## Films that contain lithium: mean nearest-neighbour distance and surface energy

Each row is one of 17 films that contain lithium. The columns give the mean nearest-neighbour distance and surface energy. These were calculated in MACE with MACE-MPA-0.

```
crystal           crystal structure    film  mean nearest-neighbour distance (Å)  surface energy (J/m²)
LiGa2Pd(110)                Heusler   6.6 Å                                 2.64                  0.679
LiFeAs(100)                  P4/nmm   5.6 Å                                 2.44                  1.058
Li2IrReO6(11-20)                R-3  10.3 Å                                 1.89                  0.941
LiBeAs(100)                  P4/nmm   3.7 Å                                 2.33                  0.611
CaLi2(100)                   I4/mmm   5.7 Å                                 3.10                  0.443
LiHg(110)                 CsCl type   4.6 Å                                 2.93                  0.496
LiAg2Ge(110)                Heusler   9.1 Å                                 2.74                  0.689
LiAlO2(11-20)                  R-3m  12.7 Å                                 1.92                  1.897
LiGaGe(11-20)                P6_3mc   8.4 Å                                 2.60                  0.582
Li2MgZrO4(100)                I-4m2   8.4 Å                                 2.05                  0.732
LiInO(110)                   P4/mmm   4.3 Å                                 2.08                  0.668
Li2Ag(11-20)                    R3m   4.4 Å                                 2.69                  0.568
LiO(11-20)                 P6_3/mmc   4.7 Å                                 1.76                  0.878
LiTiO2(100)                I4_1/amd   4.1 Å                                 1.96                  0.624
BaLi2Si(100)                   Pmmn   9.3 Å                                 2.78                  0.537
CaLi2SiO4(100)                I-42m   5.0 Å                                 1.80                  0.939
LiCl(10-10)                wurtzite  13.6 Å                                 2.35                  0.205
```

The surface energy and the mean nearest-neighbour distance tend to move in opposite directions. A higher surface energy mostly goes with a smaller mean nearest-neighbour distance. LiFeAs(100) is an exception. Its surface energy is higher than that of LiTiO2(100) (1.058 J/m² against 0.624 J/m²). But its mean nearest-neighbour distance is larger: 2.44 Å against 1.96 Å. Compare also LiAg2Ge(110) with LiCl(10-10). LiAg2Ge(110) has the higher surface energy of the two (0.689 J/m² and 0.205 J/m²). Even so, the mean nearest-neighbour distance of LiAg2Ge(110) is larger: 2.74 Å, against 2.35 Å for LiCl(10-10). LiGa2Pd(110) and LiInO(110) are close in surface energy (0.679 J/m² and 0.668 J/m²). They are far apart in mean nearest-neighbour distance (2.64 Å and 2.08 Å). The largest value of the surface energy is 1.897 J/m², for LiAlO2(11-20). The smallest is 0.205 J/m², for LiCl(10-10).